The maximum atomic spin moment, maximum gap near the Fermi level and substitution energy in this table came from PBE calculations run in VASP 6.6.1, one for each of the 8 fluorine-doped crystals.

```
crystal,crystal structure,defect,max. spin moment of an atom (μB),max. gap near the Fermi level (eV),substitution energy (eV)
LaYGeO5,Pc,"F-doped, cell of 32 atoms",0.3,1.7,0.519
Mg2TiGeO6,R3,"F-doped, cell of 40 atoms",0.4,3.2,0.317
LiO,P6_3/mmc,"F-doped, cell of 32 atoms",0.2,2.1,-1.873
Y2SiGeO7,Cm,"F-doped, cell of 33 atoms",0.2,2.9,1.756
TiO2,P3_121,"F-doped, cell of 27 atoms",0.2,3.3,0.704
YAuO2,P6_3/mmc,"F-doped, −1.5% biaxial strain in the (0001) plane, cell of 32 atoms",0.3,1.3,0.889
LuScSi2O7,C2,"F-doped, cell of 33 atoms",0.3,4.7,2.482
Mg2Se3C2O3,C2,"F-doped, cell of 30 atoms",0.4,1.4,1.687
```

Of all the crystals, F-doped LuScSi2O7 had the highest substitution energy, 2.482 eV, and F-doped LiO had the lowest substitution energy, -1.873 eV. We looked for a link between substitution energy and maximum gap near the Fermi level and, for these crystals, did not find a clear one.